This table covers 16 films that contain selenium. For each crystal it gives ionisation energy, minimum direct gap, surface energy and electron affinity, as calculated with PBEsol in VASP.

| crystal | crystal structure | film | ionisation energy (eV) | minimum direct gap (eV) | surface energy (J/m²) | electron affinity (eV) |
|---|---|---|---|---|---|---|
| TiSnSe4(110) | Imma | 7.8 Å | 5.7 | 0.2 | 0.29 | 5.475 |
| PdPtSe2S2(001) | P2_1/c | 11.2 Å | 5.1 | 0.3 | 0.73 | 4.852 |
| Cu2GeSe3(010) | Cc | 11.8 Å | 4.9 | 0.3 | 0.42 | 4.748 |
| HgSe(110) | zinc blende | 8.7 Å | 5.3 | 0.5 | 0.19 | 4.753 |
| Sc2Ge2Te3Se2(010) | Cm | 11.4 Å | 4.7 | 0.8 | 0.23 | 3.965 |
| InAgSe2(11-20) | P3m1 | 8.6 Å | 5.5 | 0.8 | 0.18 | 4.712 |
| Cd3HgTe3Se(11-20) | R3m | 11.3 Å | 5.2 | 1.0 | 0.24 | 4.247 |
| Zn4CdTeSe4(010) | Imm2 | 8.2 Å | 5.0 | 1.1 | 0.36 | 3.909 |
| Cd4Te2SeS(11-20) | R3m | 11.0 Å | 5.4 | 1.2 | 0.25 | 4.236 |
| In2Se3(110) | Imm2 | 11.6 Å | 5.9 | 1.2 | 0.37 | 4.718 |
| Cd2SeS(11-20) | P3m1 | 10.5 Å | 5.9 | 1.5 | 0.33 | 4.353 |
| ZrSeO(100) | P4/nmm | 3.6 Å | 5.7 | 1.5 | 0.53 | 4.396 |
| ZnBe3Cd2Te3Se3(10-10) | P31m | 12.2 Å | 5.4 | 1.7 | 0.33 | 3.732 |
| CdHgSeS(11-20) | P3m1 | 4.2 Å | 5.8 | 1.8 | 0.21 | 3.963 |
| CdPbSeS(11-20) | R3m | 6.1 Å | 5.2 | 2.1 | 0.38 | 3.191 |
| Mg4TeSe3(010) | Cm | 10.7 Å | 6.0 | 2.4 | 0.45 | 3.518 |

In most pairs of crystals, the one with the larger electron affinity has the smaller minimum direct gap. The tendency fails for In2Se3(110) and Sc2Ge2Te3Se2(010). The electron affinity is 4.718 eV for In2Se3(110) and 3.965 eV for Sc2Ge2Te3Se2(010). The minimum direct gap is 1.2 eV for In2Se3(110) and 0.8 eV for Sc2Ge2Te3Se2(010), so that of In2Se3(110) is larger. The comparison of Cd2SeS(11-20) with Zn4CdTeSe4(010) gives one more exception. The electron affinity is 4.353 eV for Cd2SeS(11-20) and 3.909 eV for Zn4CdTeSe4(010), so Cd2SeS(11-20) has the larger value. The minimum direct gap is 1.5 eV for Cd2SeS(11-20) and 1.1 eV for Zn4CdTeSe4(010), which makes it larger for Cd2SeS(11-20).